Calculated bulk modulus, longitudinal speed of sound and minimum optical phonon frequency of crystals that contain silver

In this example we look at 9 crystals that contain silver. For each of them the table gives the bulk modulus, longitudinal speed of sound and minimum optical phonon frequency, all calculated with PET-OMAD-S using UPET 0.3.1.

\begin{tabular}{lrrrr}
\hline
crystal & structure & bulk modulus (GPa) & longitudinal speed of sound (km/s) & min. optical phonon at Γ (cm⁻¹) \\
\hline
Cu2AgAu & P4/mmm & 143.0 & 3.928 & 101.11 \\
ZnAg3 & Cu3Au type & 110.6 & 3.970 & 106.60 \\
MgZnAg6 & P4/mmm & 100.3 & 4.017 & 77.32 \\
SrAgO2 & P4/mmm & 99.0 & 4.986 & 83.65 \\
CuAg2Pb & Pmn2\_1 & 74.9 & 3.072 & 43.00 \\
Ag2SiO3 & Cmcm & 71.2 & 4.360 & 22.61 \\
Ca2AgPd2 & Immm & 69.8 & 4.045 & 64.21 \\
SrGa2Ag3 & P6/mmm & 66.7 & 3.680 & 61.42 \\
LiIn2AgTe4 & I-4 & 33.0 & 3.086 & 38.49 \\
\hline
\end{tabular}

The bulk modulus and the minimum optical phonon frequency generally go up together here: where the bulk modulus is higher, the minimum optical phonon frequency is usually higher too. The comparison of CuAg2Pb with Ca2AgPd2 goes against the trend. Although CuAg2Pb has the higher bulk modulus of the two, 74.9 GPa rather than 69.8 GPa, its minimum optical phonon frequency is lower: 43.00 cm⁻¹ against 64.21 cm⁻¹. Of all the crystals listed, ZnAg3 has the highest minimum optical phonon frequency (106.60 cm⁻¹) and Ag2SiO3 the lowest (22.61 cm⁻¹).